## Calculated densities of states near the Fermi level for crystals with the rock-salt structure

Values of densities of states near the Fermi level for 18 crystals with the rock-salt structure are given below. They were computed with FLEUR using revPBE. Input structures: relaxed with PBEsol. Mean atomic masses are obtained from the formulas and are independent of the calculations.

```
crystal  DOS within 0.2 eV of the Fermi level (states/eV per atom)  mean atomic mass (u)
DyAs                                                         7.481                 118.7
GaP                                                          0.528                  50.3
NbN                                                          0.481                  53.5
GeC                                                          0.412                  42.3
LuS                                                          0.411                 103.5
TiN                                                          0.408                  30.9
ZrN                                                          0.327                  52.6
SnAs                                                         0.320                  96.8
TaC                                                          0.314                  96.5
HfN                                                          0.299                  96.2
ZrC                                                          0.151                  51.6
YBi                                                          0.149                 148.9
TiC                                                          0.147                  29.9
YSb                                                          0.143                 105.3
HfC                                                          0.141                  95.3
YAs                                                          0.111                  81.9
YP                                                           0.106                  59.9
ScN                                                          0.021                  29.5
```

- There is no evident relation between mean atomic mass and density of states near the Fermi level among these crystals.
- Density of states near the Fermi level ranges from 0.021 states/eV per atom for ScN to 7.481 states/eV per atom for DyAs.
- The 3 crystals that contain arsenic have a mean density of states near the Fermi level of 2.637 states/eV per atom. For the others, the mean is 0.269 states/eV per atom.